# Band gap, mean nearest-neighbour distance and effective electron mass of sheets that contain tellurium

Calculations with HSE06+D3 in VASP supply the band gap, mean nearest-neighbour distance and effective electron mass of 6 sheets that contain tellurium, which the following table sets side by side.

| crystal | form | band gap (eV) | mean nearest-neighbour distance (Å) | electron mass (mₑ) |
|---|---|---|---|---|
| As2Te2S | 3 layers | 1.2 | 2.7332 | 0.09 |
| InSiTe3 | 2 layers | 1.3 | 2.5614 | 0.29 |
| Bi2Te3 | single layer | 1.3 | 3.0822 | 0.10 |
| SiBiTe3 | 3 layers | 1.5 | 2.5986 | 0.12 |
| In2TeSe | 2 layers | 1.5 | 2.7386 | 0.16 |
| YSiTe3 | 3 layers | 1.6 | 2.5865 | 0.32 |

No crystal here has an effective electron mass above that of YSiTe3, 0.32 mₑ, and none falls below that of As2Te2S, 0.09 mₑ. Crystals with a larger band gap mostly have a larger effective electron mass as well. Compare SiBiTe3 with InSiTe3. The band gap is larger for SiBiTe3, 1.5 eV against 1.3 eV, and still the effective electron mass of SiBiTe3 is smaller: 0.12 mₑ against 0.29 mₑ. Among the crystals, 3 contain silicon. Their mean effective electron mass is 0.24 mₑ, against 0.12 mₑ for all the others.